## Lattice parameter c, density and mean nearest-neighbour distance for crystals of space group P-62m that contain tin

Below are the lattice parameter c, density and mean nearest-neighbour distance of 6 crystals of space group P-62m that contain tin. All values were calculated at the PBE level with CP2K 2026.2.

\begin{tabular}{lrrr}
\hline
crystal & c (Å) & density (g/cm³) & mean nearest-neighbour distance (Å) \\
\hline
ScAgSn & 4.37 & 6.9 & 2.872 \\
LuPtSn & 3.97 & 12.6 & 2.874 \\
Zr6Sn2B & 3.70 & 6.9 & 2.805 \\
Ti6Sn2B & 3.45 & 5.8 & 2.553 \\
LaPtSn & 4.23 & 10.2 & 2.992 \\
Hf6Sn2B & 3.63 & 12.0 & 2.764 \\
\hline
\end{tabular}

The mean nearest-neighbour distance and the lattice parameter c broadly rise together. Crystals with a larger mean nearest-neighbour distance mostly also have a larger lattice parameter c. This does not hold for LuPtSn and ScAgSn. Although the mean nearest-neighbour distance of LuPtSn is larger (2.874 Å compared with 2.872 Å), its lattice parameter c is smaller (3.97 Å compared with 4.37 Å). For Ti6Sn2B 3.45 Å, Zr6Sn2B 3.70 Å, Hf6Sn2B 3.63 Å, with one element exchanged down the periodic table, the lattice parameter c is not monotonic. Volumes obtained with PBE tend to be slightly larger than measured ones, so the densities come out slightly low.